This table holds calculated densities of states near the Fermi level for 9 crystals that contain indium. The method is PBE+D3(BJ), the program CP2K. Relaxation of the structures was done separately, with PBE. Mean atomic masses are taken from the formulas, not from the calculations.

```
crystal,structure,mean atomic mass (u),DOS within 0.2 eV of the Fermi level (states/eV per atom)
AlInSbN,R3m,69.39,0.24
GaInAsN,R3m,68.37,0.30
InCuSn,I4/mmm,99.03,0.35
InAg3,Cu3Au type,109.61,0.31
InSb,Pmmn,118.29,0.42
Ga2In2SbN3,Pm,66.61,0.15
InAgSeO,P3m1,79.42,0.46
Al4In,R-3m,44.55,0.44
Al5In2,R-3m,52.08,0.43
```

Of all entries, InAgSeO has the highest density of states near the Fermi level (0.46 states/eV per atom) and Ga2In2SbN3 the lowest (0.15 states/eV per atom). Sorting by mean atomic mass leaves the density of states near the Fermi level without any clear pattern. For the 3 crystals that contain nitrogen, the mean density of states near the Fermi level is 0.23 states/eV per atom. For the rest it is 0.40 states/eV per atom.